I calculated the effective hole mass and minimum direct gap of 15 crystals of four elements with LDA. The program used was VASP. The results are collected in the table. A relaxation with r2SCAN was done first. The calculations here use the resulting structures.

| crystal | structure | hole mass (mₑ) | minimum direct gap (eV) |
|---|---|---|---|
| BaYSe2F | P4/mmm | 0.4 | 1.650 |
| Ba2CdGe2O7 | P-42_1m | 2.9 | 2.959 |
| BaSrAs2O6 | Cm | 1.0 | 1.857 |
| Zn4Te2SeS | P3m1 | 0.2 | 0.307 |
| CaAlAsO | P6_3mc | 0.3 | 2.249 |
| Al4GaInAs6 | C222 | 0.2 | 1.053 |
| Y3Sc2InN6 | P3m1 | 0.4 | 1.012 |
| MgIn4HgS8 | F-43m | 1.1 | 0.845 |
| Cd2SiSnP4 | I-4 | 0.2 | 0.991 |
| Tl2SnPbF6 | P4/mmm | 0.3 | 0.754 |
| Li2TaNbO6 | R3 | 2.1 | 3.528 |
| Ba2CdSe2F2 | P-4m2 | 0.8 | 1.684 |
| MgZn2Te2Se | Cm | 0.3 | 0.795 |
| Al5GaAs2P4 | Cm | 0.3 | 1.428 |
| MgInAsSe | R3m | 0.1 | 0.429 |

Crystals with a larger effective hole mass tend to have a larger minimum direct gap as well. This is a general trend and not a strict rule. Comparing MgIn4HgS8 and CaAlAsO shows an exception. The effective hole mass is larger for MgIn4HgS8 (1.1 mₑ) than for CaAlAsO (0.3 mₑ). The minimum direct gap, however, is smaller for MgIn4HgS8 (0.845 eV) than for CaAlAsO (2.249 eV). Of the crystals in the table, 4 contain oxygen. Their mean effective hole mass is 1.6 mₑ. The mean effective hole mass of all others is 0.4 mₑ.